We calculate the substitution energy and distance to the site's neighbours of 12 point defects in crystals that contain aluminium with PBEsol, using Quantum ESPRESSO 7.5, and collect the results in the table below.

```
crystal    crystal structure                                                             defect  substitution energy (eV)  mean distance to neighbours (Å)
MgAl2C2                P-3m1                                         Pb-doped, cell of 30 atoms                       5.4                            2.391
Sc2AlInN4               Pmm2                                         Cd-doped, cell of 32 atoms                       3.9                            2.366
Sc4AlN5                 R-3m                                         Si-doped, cell of 40 atoms                       7.4                            2.413
Ga3AlN4                P-43m                                         Pb-doped, cell of 32 atoms                       5.9                            2.228
ZrAl3             Cu3Au type                                         Hf-doped, cell of 32 atoms                       0.4                            2.870
KAlTe2                I4/mcm  Ge-doped, −2% biaxial strain in the (001) plane, cell of 32 atoms                       1.5                            2.745
AlPt                   P2_13                                         Zn-doped, cell of 32 atoms                       1.2                            2.637
AlB2N3                 I-4m2                                         Ge-doped, cell of 30 atoms                       4.7                            1.849
AlRu               CsCl type                                         Cd-doped, cell of 32 atoms                       2.9                            2.640
Al2O3                   R-3c                                         Cl-doped, cell of 40 atoms                       9.2                            2.230
Nb2AlC              P6_3/mmc                                         Si-doped, cell of 32 atoms                      −0.1                            2.945
SrAl2InAs               P3m1                                         Pb-doped, cell of 30 atoms                       0.9                            2.861
```

A higher substitution energy largely goes together with a smaller distance to the site's neighbours, though not for every pair of crystals. The tendency does not hold for Si-doped Sc4AlN5 and Ge-doped AlB2N3. With a substitution energy of 7.4 eV, Si-doped Sc4AlN5 exceeds Ge-doped AlB2N3 (4.7 eV) in this respect, but its distance to the site's neighbours of 2.413 Å is larger than that of Ge-doped AlB2N3, which is 1.849 Å.

Cl-doped Al2O3 has the highest substitution energy in the table (9.2 eV), and Si-doped Nb2AlC has the lowest substitution energy (−0.1 eV). The 4 crystals that contain nitrogen have a mean substitution energy of 5.5 eV, and the others one of 2.7 eV.